This section collects the bulk modulus and entropy at 298 K of 14 crystals of four elements. Every value was obtained from PET-OMAD-S calculations carried out in UPET 0.3.1.

```
crystal      structure  bulk modulus (GPa)  entropy at 298 K (J/(K·mol of atoms))
Sc6InSnB2        Fm-3m                  79                                   29.3
Al3NiIrRu         P4mm                 194                                   25.4
SrCa2BiN        P4/mmm                  52                                   35.3
Ta3NbRu4Sb4      P-43m                 185                                   33.5
AlB2AsP2         I-4m2                 121                                   16.6
NaLiNb2O6           R3                  80                                   20.0
Al2GaSb2As       I-4m2                  54                                   33.6
LaYRu4Si4         Cmmm                 138                                   27.3
ZrHfGe2O8          I-4                 223                                   16.7
GeSnSeS            R3m                  46                                   41.3
ZnCu2GeS4        I-42m                  82                                   30.3
ZnBeCdTe3         P3m1                  47                                   39.0
CdHgSeS           P3m1                  53                                   44.0
LiMgPtSn         F-43m                  91                                   32.9
```

The entropy at 298 K and the bulk modulus broadly move in opposite directions. Where the entropy at 298 K is higher, the bulk modulus is usually lower. Comparing Ta3NbRu4Sb4 with NaLiNb2O6 shows a departure from the tendency: Ta3NbRu4Sb4 has the higher entropy at 298 K (33.5 J/(K·mol of atoms) versus 20.0 J/(K·mol of atoms)) but the higher bulk modulus (185 GPa versus 80 GPa). Likewise, Al3NiIrRu does not follow the tendency when set beside AlB2AsP2. Its entropy at 298 K of 25.4 J/(K·mol of atoms) is higher than the 16.6 J/(K·mol of atoms) of AlB2AsP2, while its bulk modulus, at 194 GPa, is higher than the 121 GPa of AlB2AsP2. Although the entropy at 298 K of AlB2AsP2 (16.6 J/(K·mol of atoms)) is close to that of ZrHfGe2O8 (16.7 J/(K·mol of atoms)), the bulk modulus is 121 GPa for the one and 223 GPa for the other. The bulk modulus ranges from 46 GPa for GeSnSeS to 223 GPa for ZrHfGe2O8. Averaged over the 3 crystals that contain ruthenium, the bulk modulus is 172 GPa, compared with 84 GPa for the others.